Listed below are 6 point defects in crystals that contain aluminium together with their maximum atomic spin moment and maximum gap near the Fermi level. Each value is the result of a PBEsol0 calculation performed in VASP. The crystal structures used in these calculations had previously been relaxed with r2SCAN.

```
crystal    crystal structure                                      defect  max. spin moment of an atom (μB)  max. gap near the Fermi level (eV)
AlIn5As6                P3m1  As vacancy (site 3 of 6), cell of 35 atoms                             0.052                               0.328
Al5As3P2                 R3m                  Pb-doped, cell of 30 atoms                             0.093                               0.836
Zn3Al2Se6                 R3                                    8.33% In                             0.207                               1.956
Al2GaInN4                 Cm                   C-doped, cell of 32 atoms                             0.273                               1.567
Al3GaO6                   R3                                    8.33% Sn                             0.376                               3.994
AlGaO3                   R32                                     16.7% F                             0.420                               2.329
```

There is a general tendency for the maximum gap near the Fermi level to be larger in crystals with a larger maximum atomic spin moment. Not every pair follows the trend, however. C-doped Al2GaInN4 has a larger maximum atomic spin moment than Zn3Al2Se6 with 8.33% In, with 0.273 μB compared with 0.207 μB, but its maximum gap near the Fermi level of 1.567 eV is smaller than the 1.956 eV of Zn3Al2Se6 with 8.33% In. For the 3 crystals that contain gallium, the maximum atomic spin moment averages 0.356 μB. The corresponding figure for the other crystals is 0.117 μB.